### Crystals that contain silicon: density, minimum direct gap and mean nearest-neighbour distance

The table below lists the density, minimum direct gap and mean nearest-neighbour distance of 19 crystals that contain silicon, all calculated with r2SCAN in the unnamed code.

```
crystal        structure  density (g/cm³)  minimum direct gap (eV)  mean nearest-neighbour distance (Å)
Si3GeSn              R3m            3.916                      0.2                                 2.43
Si5Ge6Sn              C2            4.297                      0.8                                 2.42
ZnSiPbSe4            I-4            5.035                      1.7                                 2.41
LaSiO               R-3m            5.006                      0.9                                 2.41
YNbSiGeSe8         I-4m2            4.904                      0.4                                 2.40
ZnAu2SiS4          I-42m            6.252                      0.8                                 2.27
Si10GeC               Cm            2.720                      0.2                                 2.21
HfSi3C4             P3m1            5.540                      1.5                                 1.92
HfSi4C5              I-4            5.145                      2.3                                 1.92
ZrSi4C5              R3m            3.812                      1.0                                 1.91
Zn4SiGeSn2O12         R3            6.526                      2.5                                 1.90
Ga4SiSnO10          Amm2            5.575                      3.4                                 1.86
Si2PbN4            I-42d            6.459                      1.5                                 1.80
Al2Ga2SiO8          C2/m            4.428                      4.5                                 1.77
SiC                 R-3m            3.040                      2.1                                 1.76
LuYSi2O7              C2            5.106                      5.4                                 1.74
HfSiO4              P2_1            3.724                      5.3                                 1.72
SiCO4              P-3m1            2.117                      2.4                                 1.45
SiCO4              P-6m2            2.174                      6.2                                 1.42
```

On the whole, the mean nearest-neighbour distance and the minimum direct gap move in opposite directions: where the mean nearest-neighbour distance is larger, the minimum direct gap is usually smaller. Compare ZnSiPbSe4 and Si10GeC: the mean nearest-neighbour distance is larger for ZnSiPbSe4 (2.41 Å, against 2.21 Å), while the minimum direct gap is larger (1.7 eV, against 0.2 eV).